**Results for crystals of space group Amm2: Young's moduli**

The values of Young's moduli shown here for 11 crystals of space group Amm2 were obtained from calculations with SevenNet-0, run in SevenNet 0.13.0. The mean atomic mass depends only on the formula of a crystal and is therefore not part of the calculated results.

```
crystal       mean atomic mass (u)  Young's modulus (GPa)
Si3Ge4Pb                     72.75                     26
Al2GaBSb3N                   64.22                     44
Zr3Ti3Al2Ni                  58.88                     47
La2SiGe                      94.63                     57
Li2Ga4CuAgS8                 45.04                     60
CoNiCu4Sn2                   76.15                     83
V2AsPO8                      27.98                    106
TiVSi4                       35.19                    109
CaHf2PbO6                    70.03                    162
SrHf2PbO6                    74.78                    189
BaHf2PbO6                    79.75                    192
```

Of all the entries, BaHf2PbO6 reaches the highest Young's modulus and Si3Ge4Pb the lowest, with 192 GPa and 26 GPa respectively. In this table, Young's modulus and mean atomic mass show no clear relation to each other.

In the series CaHf2PbO6 162 GPa, SrHf2PbO6 189 GPa, BaHf2PbO6 192 GPa, only one element changes, moving down a group of the periodic table, and the Young's modulus rises at each step. Separating the table into crystals that contain hafnium and those that do not gives mean Young's moduli of 181 GPa for the 3 in the first group and 66 GPa for the rest.